We computed the change in volume per atom and distance to the site's neighbours of 11 point defects in crystals that contain indium at the LDA level in SIESTA 5.4.2, and the table gathers the values.

<table>
<tr><th>crystal</th><th>crystal structure</th><th>defect</th><th>change in volume (%)</th><th>mean distance to neighbours (Å)</th></tr>
<tr><td>GaIn2N3</td><td>P3m1</td><td>25% Pb</td><td>4.155</td><td>2.2772</td></tr>
<tr><td>In4Ag3</td><td>Amm2</td><td>12.5% Cd</td><td>-0.718</td><td>3.0063</td></tr>
<tr><td>Al2In2Sb3P</td><td>P3m1</td><td>12.5% Cd</td><td>0.486</td><td>2.7135</td></tr>
<tr><td>In5BiSb4</td><td>R3m</td><td>Cd-doped, cell of 30 atoms</td><td>-0.517</td><td>2.7687</td></tr>
<tr><td>GaIn3SbP3</td><td>Pmm2</td><td>16.7% Sn</td><td>0.769</td><td>2.7159</td></tr>
<tr><td>In5AgS8</td><td>F-43m</td><td>20% Zn</td><td>-3.905</td><td>2.5060</td></tr>
<tr><td>In5SbP4</td><td>I-4m2</td><td>12.5% S</td><td>1.520</td><td>2.6261</td></tr>
<tr><td>GaIn7Se8</td><td>Pm</td><td>12.5% P</td><td>-0.836</td><td>2.4822</td></tr>
<tr><td>InN</td><td>zinc blende</td><td>Ti-doped, cell of 32 atoms</td><td>-1.137</td><td>1.9364</td></tr>
<tr><td>InBi</td><td>P4/nmm</td><td>12.5% Ge</td><td>-0.978</td><td>3.4128</td></tr>
<tr><td>GaInP2</td><td>P-4m2</td><td>25% Si</td><td>-0.515</td><td>2.3106</td></tr>
</table>

The change in volume per atom and the distance to the site's neighbours do not appear to be related in any systematic way here. Of all the entries, InBi with 12.5% Ge reaches the largest distance to the site's neighbours (3.4128 Å), while Ti-doped InN has the smallest distance to the site's neighbours (1.9364 Å).